Summary of computed ionisation energy, electron affinity and band gap for films that contain tellurium

The table lists the ionisation energy, electron affinity and band gap of 16 films that contain tellurium, calculated with HSE06 in the unnamed code. Before the properties were calculated, each structure had been relaxed at the PBEsol level.

| crystal | crystal structure | film | ionisation energy (eV) | electron affinity (eV) | band gap (eV) |
|---|---|---|---|---|---|
| Rh4BiAs3Te4(001) | – | 12 Å, Bi at the surface | 4.7 | 4.3 | 0.5 |
| Rh4As3PTe4(001) | – | 12 Å, P at the surface | 5.1 | 4.6 | 0.5 |
| RhAsTe(001) | – | 12 Å, As at the surface | 5.1 | 4.6 | 0.6 |
| Rh4SbAs3Te4(001) | – | 12 Å, Sb at the surface | 5.1 | 4.5 | 0.6 |
| Nb2Te3(010) | C2/m | 3.6 Å | 5.0 | 4.4 | 0.6 |
| Sn2Pb3Te4Se(100) | I4mm | 8.9 Å | 4.7 | 3.9 | 0.8 |
| CdCu2SiTe4(100) | I-42m | 12.2 Å | 5.7 | 4.7 | 1.0 |
| Hg2TeSe(11-20) | P3m1 | 11.2 Å | 5.5 | 4.4 | 1.1 |
| ScGe2SbTe5(010) | Cm | 11.9 Å | 4.9 | 3.8 | 1.2 |
| ZrInAgTe3(010) | P2_1/m | 4.1 Å | 5.7 | 4.1 | 1.6 |
| MgTe3(100) | P-42_1m | 3.9 Å | 5.4 | 3.7 | 1.6 |
| CdHgTeS(11-20) | R3m | 8.7 Å | 5.8 | 4.1 | 1.7 |
| ZnHgTeSe(11-20) | R3m | 6.5 Å | 5.7 | 3.9 | 1.8 |
| Zn4HgTe2Se3(11-20) | R3m | 8.3 Å | 5.8 | 3.5 | 2.2 |
| Cd5TeSeS3(11-20) | R3m | 8.5 Å | 6.2 | 3.9 | 2.3 |
| GeTe2O6(010) | P2_1/c | 13.8 Å | 7.7 | 3.8 | 3.9 |

Among these crystals, the electron affinity reached its maximum of 4.7 eV for CdCu2SiTe4(100) and its minimum of 3.5 eV for Zn4HgTe2Se3(11-20). In most cases, a larger band gap was accompanied by a smaller electron affinity. The trend was broken by CdCu2SiTe4(100) and Rh4BiAs3Te4(001): although the band gap was larger for CdCu2SiTe4(100) (1.0 eV) than for Rh4BiAs3Te4(001) (0.5 eV), the electron affinity of CdCu2SiTe4(100) was larger, at 4.7 eV against 4.3 eV. Cd5TeSeS3(11-20) and MgTe3(100) also ran counter to the tendency, in that Cd5TeSeS3(11-20) had a larger band gap than MgTe3(100) (2.3 eV and 1.6 eV, respectively) but an electron affinity that was larger (3.9 eV compared with 3.7 eV). For the 4 crystals that contain arsenic, the electron affinity averaged 4.5 eV. The other crystals averaged 4.0 eV.